# Table of density and volume per atom: crystals that contain yttrium

For this sheet I ran MACE-MPA-0 calculations in MACE 0.3.16 on 8 crystals that contain yttrium. The table gives the resulting density and volume per atom. I did not calculate the mean atomic mass. It is fixed by the chemical formula alone.

| crystal | density (g/cm³) | mean atomic mass (u) | volume per atom (Å³) |
|---|---|---|---|
| Y2Ru2O7 (Fd-3m) | 6.1 | 44.7 | 12.27 |
| YAl2BiO6 (I-42m) | 6.9 | 44.8 | 10.78 |
| Y3TaO7 (Cmme) | 6.4 | 50.9 | 13.25 |
| LuYO3 (P6_3/mmc) | 7.0 | 62.4 | 14.81 |
| Y2Sc2AlInAs6 (P2/m) | 5.3 | 71.6 | 22.40 |
| TmYAg2 (Heusler) | 8.3 | 118.4 | 23.80 |
| Y4Pt4Ge3Sn (P-43m) | 8.8 | 122.7 | 23.04 |
| ErY (WC type) | 6.8 | 128.1 | 31.44 |

In most cases, the crystal with the higher mean atomic mass also has the larger volume per atom. One counterexample is YAl2BiO6 compared with Y2Ru2O7. Its mean atomic mass is higher (44.8 u versus 44.7 u), while its volume per atom is smaller (10.78 Å³ versus 12.27 Å³). I find the largest volume per atom for ErY (31.44 Å³) and the smallest for YAl2BiO6 (10.78 Å³).